Crystals that contain lanthanum: calculated formation energy and volume per atom

The table lists the formation energy and volume per atom of 13 crystals that contain lanthanum. All values were calculated with SevenNet-0 in SevenNet 0.13.0.

\begin{tabular}{lrr}
\hline
crystal & formation energy (eV/atom) & volume per atom (Å³) \\
\hline
LaYSc2O6 (P-3m1) & -3.54 & 14.582 \\
La2YAlO6 (C2/m) & -3.35 & 13.412 \\
NaLaHf2O6 (P4/mmm) & -3.29 & 13.859 \\
NaLaZrHfO6 (Cm) & -3.24 & 13.692 \\
LaAlPbO4 (I4mm) & -2.59 & 13.258 \\
La2Y2N3F3 (Pm) & -2.47 & 17.376 \\
La2PtSnO6 (R-3) & -2.17 & 13.939 \\
LaSbTe (P4/nmm) & -1.30 & 31.608 \\
LaAgTe2 (R-3m) & -0.97 & 31.545 \\
LaAu (Cmcm) & -0.83 & 28.209 \\
LaMnAs (P4/nmm) & -0.73 & 20.932 \\
LaGaCd (P-6m2) & -0.50 & 25.524 \\
La2ZnSi3Ge3 (Amm2) & -0.39 & 21.255 \\
\hline
\end{tabular}

Across the table, the formation energy is highest for La2ZnSi3Ge3 and lowest for LaYSc2O6. The two values are −0.39 eV/atom and −3.54 eV/atom. In most cases, a higher formation energy goes with a larger volume per atom. The trend does not hold for LaAlPbO4 relative to LaYSc2O6. The formation energy is higher for LaAlPbO4 (−2.59 eV/atom) than for LaYSc2O6 (−3.54 eV/atom). The volume per atom of LaAlPbO4 (13.258 Å³) is nonetheless smaller than that of LaYSc2O6 (14.582 Å³). A mean formation energy of −3.03 eV/atom is found for the 6 crystals that contain oxygen. The other crystals give a mean of −1.03 eV/atom.